The table below lists the shear modulus, elastic constant C11, bulk modulus and elastic constant C33 of 7 crystals of space group P4/mmm, all calculated with MACE-MPA-0 in MACE 0.3.16. A word of caution: calculations like these cannot establish that every crystal listed can be made, and some exist only on paper.

| crystal | shear modulus (GPa) | C11 (GPa) | bulk modulus (GPa) | C33 (GPa) |
|---|---|---|---|---|
| HfTiN2 | 137 | 452.94 | 267.44 | 518.08 |
| KLaTa2O6 | 67 | 345.53 | 191.24 | 365.74 |
| BaCaTa2O6 | 60 | 330.33 | 174.67 | 333.35 |
| Fe6NiPt | 64 | 319.26 | 199.25 | 225.73 |
| NdGdV2O6 | 45 | 281.60 | 186.84 | 284.21 |
| FeAg | 50 | 247.44 | 131.28 | 161.98 |
| Hf2ZnPd | 42 | 147.87 | 117.07 | 145.44 |

The elastic constant C33 ranges from 145.44 GPa for Hf2ZnPd up to 518.08 GPa for HfTiN2. There is a tendency, rather than a strict rule, for a higher elastic constant C11 to accompany a higher elastic constant C33. One case running against this is Fe6NiPt, whose elastic constant C11 (319.26 GPa) exceeds that of NdGdV2O6 (281.60 GPa) while its elastic constant C33 (225.73 GPa) is lower than that of NdGdV2O6 (284.21 GPa).